## Band gap and density of crystals that contain phosphorus

The band gap and density listed here for 7 crystals that contain phosphorus are calculated values (WC, Quantum ESPRESSO).

<table>
<tr><th>crystal</th><th>band gap (eV)</th><th>density (g/cm³)</th></tr>
<tr><td>P3N5 (Imm2)</td><td>2.5</td><td>3.599</td></tr>
<tr><td>LiZnP (half-Heusler)</td><td>1.1</td><td>3.723</td></tr>
<tr><td>AlGaAsP (Pmm2)</td><td>1.1</td><td>3.910</td></tr>
<tr><td>B2PN (Pmc2_1)</td><td>0.8</td><td>3.217</td></tr>
<tr><td>In3Sb2P (I-4m2)</td><td>0.0</td><td>5.463</td></tr>
<tr><td>AlGa3SbP3 (P3m1)</td><td>0.0</td><td>4.220</td></tr>
<tr><td>Ga2SbP (P3m1)</td><td>0.0</td><td>5.001</td></tr>
</table>

A larger band gap generally goes with a lower density here, though not in every case. The tendency fails for LiZnP compared with B2PN. Its band gap is larger (1.1 eV against 0.8 eV), but its density is higher (3.723 g/cm³ against 3.217 g/cm³). Crystals that contain antimony (3 in the table) average 4.895 g/cm³ in density, while the others average 3.612 g/cm³. The highest density belongs to In3Sb2P, at 5.463 g/cm³, and the lowest density to B2PN, at 3.217 g/cm³.